The table contains 9 point defects in crystals that contain rhodium. For each crystal it shows the change in volume per atom, density of states near the Fermi level and distance to the site's neighbours, calculated with r2SCAN in VASP.

| crystal | crystal structure | defect | change in volume (%) | DOS within 0.4 eV of the Fermi level (states/eV per atom) | mean distance to neighbours (Å) |
|---|---|---|---|---|---|
| Rh3Pb2S2 | R-3m | N-doped, cell of 28 atoms | −1.899 | 0.458 | 2.014 |
| Al2CuRh | P4/mmm | 25% Fe | −1.308 | 0.320 | 2.505 |
| YRh2Si2 | I4/mmm | Co-doped, cell of 25 atoms | −1.036 | 0.419 | 2.316 |
| Rh | fcc | 12.5% V | −1.011 | 1.052 | 2.682 |
| HfRh3 | Cu3Au type | Zr-doped, cell of 32 atoms | 0.187 | 0.796 | 2.779 |
| NbRh3 | Cu3Au type | 4.17% Pd | 0.219 | 0.616 | 2.752 |
| Al2RhRu | P4/mmm | 12.5% Au | 0.864 | 0.283 | 2.660 |
| Ti2Rh | I4/mmm | 10% Nb | 1.003 | 0.563 | 2.912 |
| RhRu | P-3m1 | 25% Pt | 1.546 | 1.173 | 2.753 |

The distance to the site's neighbours is largest for Ti2Rh with 10% Nb, at 2.912 Å, and smallest for N-doped Rh3Pb2S2, at 2.014 Å. As a rule of thumb for this table, the larger the change in volume per atom, the larger the distance to the site's neighbours. Not every pair of crystals follows it. Compare Al2RhRu with 12.5% Au and Zr-doped HfRh3. Al2RhRu with 12.5% Au has the larger change in volume per atom, 0.864 % against 0.187 %. Its distance to the site's neighbours, however, is smaller: 2.660 Å against 2.779 Å.